# Table of nitrogen vacancies with their outward shift of the neighbours, defect formation energy and maximum shift of a host atom

The table below lists the outward shift of the neighbours, defect formation energy and maximum shift of a host atom of 19 nitrogen vacancies, all calculated with SevenNet-0 in SevenNet 0.13.0.

| crystal | crystal structure | defect | mean outward shift of neighbours (Å) | defect formation energy (eV) | max. shift of a host atom (Å) |
|---|---|---|---|---|---|
| ZrN | rock salt | N vacancy, cell of 31 atoms | −0.01 | 3.00 | 0.019 |
| Hf3TiN4 | Pmm2 | N vacancy (next to 5 Hf and 1 Ti), cell of 31 atoms | −0.01 | 3.52 | 0.047 |
| Ti4CN3 | R-3m | N vacancy (site 1 of 2), cell of 31 atoms | 0.06 | 2.80 | 0.066 |
| MgSiN2 | Pna2_1 | N vacancy (site 1 of 2), cell of 31 atoms | −0.07 | 5.78 | 0.086 |
| Nb3Mo5N8 | Pmm2 | N vacancy (site 1 of 4), cell of 31 atoms | −0.04 | 1.64 | 0.102 |
| HfWN | P31m | N vacancy (site 1 of 2), cell of 26 atoms | −0.08 | 2.22 | 0.132 |
| Sc4In3N7 | R3m | N vacancy (site 7 of 7), cell of 41 atoms | 0.01 | 2.46 | 0.132 |
| Sc3GaIn3N7 | R3m | N vacancy (site 2 of 7), cell of 41 atoms | 0.03 | 1.12 | 0.142 |
| Nb2V2CN3 | Imm2 | N vacancy (next to 3 Nb and 3 V), cell of 31 atoms | 0.03 | 2.16 | 0.147 |
| ZrHfCN | P3m1 | N vacancy, cell of 35 atoms | 0.06 | 2.96 | 0.148 |
| GaN | wurtzite | N vacancy, cell of 35 atoms | −0.15 | 3.37 | 0.171 |
| AlGaIn2N4 | P2_1 | N vacancy (next to 1 Ga and 3 In), cell of 31 atoms | −0.10 | 1.59 | 0.213 |
| Ga2InN3 | P6_3mc | N vacancy (next to 3 Ga and 1 In), cell of 35 atoms | −0.04 | 2.76 | 0.235 |
| NaScNCl | R3m | N vacancy, cell of 51 atoms | 0.30 | 3.73 | 0.300 |
| AlIn2N3 | Cm | N vacancy (site 2 of 6), cell of 35 atoms | 0.07 | 2.65 | 0.326 |
| ZnSiN2 | R3m | N vacancy (next to 3 Si and 1 Zn), −1.2% biaxial strain in the (0001) plane, cell of 27 atoms | −0.16 | 4.20 | 0.331 |
| NbCr2MoN2 | P4mm | N vacancy (next to 1 Cr, 4 Mo and 1 Nb), cell of 23 atoms | −0.13 | 1.12 | 0.462 |
| Ta5NbN6 | Pm | N vacancy (site 6 of 6), cell of 23 atoms | −0.02 | 1.96 | 0.516 |
| GaB5PN5 | P3m1 | N vacancy (site 1 of 5), cell of 47 atoms | −0.50 | 2.39 | 2.134 |

Split the table by whether the crystals contain niobium: the 4 that do average 1.72 eV in defect formation energy, the others 2.97 eV. In this set, knowing the defect formation energy doesn't tell you much about the maximum shift of a host atom. Note on the defects: they are neutral, and the reference for added or removed atoms is the pure elements.